We calculated the band gaps of 7 crystals of two elements with PBE0, using VASP, and collected the results in the table. All structures had first been relaxed with a separate method, HSE06+D3. The mean atomic mass column needs no calculation of the crystal. The formula fixes it.

```
crystal  structure  band gap (eV)  mean atomic mass (u)
HfSe2    CdI2 type           1.81                112.14
HgO           C2/c           3.32                108.29
Te2C          Pnma           2.20                 89.07
As2Se3        C2/m           1.61                 77.35
Se2C          Pnma           3.92                 56.65
CS2           Pnma           4.89                 25.38
CO2           Pnma           9.13                 14.67
```

CO2 has the largest band gap, 9.13 eV, and As2Se3 the smallest, 1.61 eV. Compare the band gap and mean atomic mass columns: a larger band gap tends to go with a lower mean atomic mass. One pair that goes against it is HgO (band gap 3.32 eV, mean atomic mass 108.29 u) and As2Se3 (band gap 1.61 eV, mean atomic mass 77.35 u). HgO has the larger band gap, yet its mean atomic mass is higher. Take the 4 crystals that contain carbon. Their mean band gap is 5.04 eV, against 2.25 eV for the others.